# Computed values of shear modulus, elastic constant C13 and density, crystals of four elements

Here you find 9 crystals of four elements, each with its shear modulus, elastic constant C13 and density. These numbers come from SevenNet-l3i5 calculations run in SevenNet.

```json
[
  {"crystal": "Sr2ZrSnO6 (P4/mmm)", "shear modulus (GPa)": 86, "C13 (GPa)": 75.6, "density (g/cm³)": 5.6},
  {"crystal": "CaZrCu2Sn2 (R3m)", "shear modulus (GPa)": 30, "C13 (GPa)": 48.7, "density (g/cm³)": 6.3},
  {"crystal": "Mg2ZrHfSi2 (P-3m1)", "shear modulus (GPa)": 23, "C13 (GPa)": 58.9, "density (g/cm³)": 5.7},
  {"crystal": "La3Al2RuO9 (P4/mmm)", "shear modulus (GPa)": 66, "C13 (GPa)": 126.9, "density (g/cm³)": 6.8},
  {"crystal": "AlGaCdTe4 (I-4)", "shear modulus (GPa)": 14, "C13 (GPa)": 21.1, "density (g/cm³)": 5.0},
  {"crystal": "Fe2RuBiO6 (R3)", "shear modulus (GPa)": 40, "C13 (GPa)": 105.5, "density (g/cm³)": 7.0},
  {"crystal": "Li2LuInO4 (I-4m2)", "shear modulus (GPa)": 45, "C13 (GPa)": 72.1, "density (g/cm³)": 6.6},
  {"crystal": "Hf2SiGe3N8 (R-3m)", "shear modulus (GPa)": 68, "C13 (GPa)": 149.4, "density (g/cm³)": 7.6},
  {"crystal": "CoNiRuGe6 (P3m1)", "shear modulus (GPa)": 9, "C13 (GPa)": 110.8, "density (g/cm³)": 7.7}
]
```

Crystals with a higher elastic constant C13 mostly have a higher density as well. This does not hold for Sr2ZrSnO6 and CaZrCu2Sn2. The elastic constant C13 of Sr2ZrSnO6 is higher (75.6 GPa against 48.7 GPa), but its density of 5.6 g/cm³ is lower than the 6.3 g/cm³ of CaZrCu2Sn2. Averaged over the 3 crystals that contain ruthenium, the elastic constant C13 is 114.4 GPa. For the remaining crystals the mean is 71.0 GPa.

A calculation of this kind doesn't tell us whether a crystal can be made. Some of the crystals listed here exist only on paper.